### Table of minimum direct gaps for crystals of space group P3m1

Here we collect the minimum direct gaps of 10 crystals of space group P3m1. The values come from calculations with SCAN, run in GPAW. All structures were first relaxed with rev-vdW-DF2. The calculations here used those structures. The mean atomic mass comes from the chemical formula, not from the calculations.

\begin{tabular}{lrr}
\hline
crystal & mean atomic mass (u) & minimum direct gap (eV) \\
\hline
PbIBr & 138 & 2.6 \\
Ge2BiSbTe5 & 124 & 0.3 \\
BaIBr & 115 & 4.5 \\
Mo2Te3Se & 109 & 0.9 \\
SnIBr & 109 & 2.2 \\
ScGe2SbTe5 & 106 & 0.4 \\
SrIBr & 98 & 4.7 \\
ScGe2SbSe5 & 79 & 0.8 \\
Hf2PtSn2S10 & 74 & 1.7 \\
ScGe2SbS5 & 52 & 0.9 \\
\hline
\end{tabular}

The smallest minimum direct gap belongs to Ge2BiSbTe5 (0.3 eV). The largest belongs to SrIBr (4.7 eV). There is no clear trend between the mean atomic mass and the minimum direct gap among these crystals. The series ScGe2SbS5 0.9 eV, ScGe2SbSe5 0.8 eV, ScGe2SbTe5 0.4 eV changes one element down a group. Its minimum direct gap goes down at each step. Crystals that contain bromine number 4. On average their minimum direct gap is 3.5 eV, against 0.8 eV for the others.